This table holds calculated defect formation energy and maximum gap near the Fermi level for 12 gallium interstitials. The method was PBEsol, and the program was GPAW 26.7.0.

```
crystal    crystal structure                                                                        defect  defect formation energy (eV)  max. gap near the Fermi level (eV)
GaAs                   I-4m2      Ga interstitial, −3% biaxial strain in the (001) plane, cell of 33 atoms                          3.47                                0.58
GaCuS2                 I-42d                                             Ga interstitial, cell of 33 atoms                          3.32                                0.63
Ga2Se3                    Cc                                             Ga interstitial, cell of 31 atoms                          3.24                                0.81
GaAlP2                   R3m                                             Ga interstitial, cell of 29 atoms                          3.19                                0.68
Ga2CS                     Cm  Ga interstitial, +3.6% biaxial strain in the (10-10) plane, cell of 33 atoms                          2.68                                0.44
Al2GaAs3               I-4m2                                             Ga interstitial, cell of 31 atoms                          2.67                                1.20
Ga3AlAs4                 R3m                                             Ga interstitial, cell of 33 atoms                          2.47                                0.33
Ga3In2As5               Imm2                                             Ga interstitial, cell of 31 atoms                          2.13                                0.26
Ga2TeS2               I4_1md                                             Ga interstitial, cell of 31 atoms                          1.77                                0.75
Ga2SeS2                   Cc                                             Ga interstitial, cell of 31 atoms                          1.73                                1.03
GaCuTe2                I-42d                                             Ga interstitial, cell of 33 atoms                          1.60                                0.32
Ga2BiSe4              P4/nnc                                             Ga interstitial, cell of 29 atoms                          0.83                                0.96
```

Defect formation energy ranges from 0.83 eV for the Ga interstitial in Ga2BiSe4 to 3.47 eV for the Ga interstitial in GaAs. The table shows no clear tendency connecting maximum gap near the Fermi level with defect formation energy. The defects are neutral, and their energies are for atoms exchanged with the pure elements.